Density, volume per atom and density of states near the Fermi level, crystals that contain gold

This table gives 18 crystals that contain gold with their density, volume per atom and density of states near the Fermi level, calculated in SIESTA 5.4.2 with vdW-DF-cx.

```
crystal,structure,density (g/cm³),volume per atom (Å³),DOS within 0.2 eV of the Fermi level (states/eV per atom)
AlAuSe2,R3m,6.161,25.731,0.16
ZnAu,CsCl type,14.396,15.130,0.23
Al3Au5,Cmmm,13.437,16.464,0.23
In2Au3,P-3m1,12.865,21.181,0.27
Ag2AuSn,P3m1,11.443,19.279,0.29
CuAu,CsCl type,14.956,14.462,0.30
InAu2Sb,P-6m2,11.440,22.881,0.34
In2Ag3Au3Sn,P3m1,10.357,22.498,0.34
AgAuSn2,P-3m1,9.710,23.183,0.37
InAuPd2,Heusler,13.059,16.677,0.38
AlIn2AuSb4,P-4m2,5.991,32.587,0.43
CoAuSn8,C222,8.315,24.077,0.45
AlAuBrN,R3m,6.587,20.032,0.45
ZrAuPb2,P4/nmm,12.557,23.227,0.60
Ni3Au3Sn2,Amm2,13.216,15.775,0.65
Hf2Al3Au,R-3m,10.164,17.288,0.70
Nb3Au,Pm-3n,11.296,17.482,1.45
V3Au,Pm-3n,10.323,14.067,1.77
```

- Volume per atom is largest for AlIn2AuSb4 (32.587 Å³) and smallest for V3Au (14.067 Å³).
- Crystals with a larger volume per atom mostly have a lower density, with some exceptions.
- One exception: the volume per atom of In2Au3 is larger than that of V3Au, 21.181 Å³ against 14.067 Å³, yet its density, 12.865 g/cm³, is higher than 10.323 g/cm³.
- Although its volume per atom is larger, In2Au3 is denser than V3Au. The reason is its higher mean atomic mass, 164.1 u against 87.4 u.
- Crystals that contain indium (5 of them) average 23.165 Å³ in volume per atom. The others average 18.938 Å³.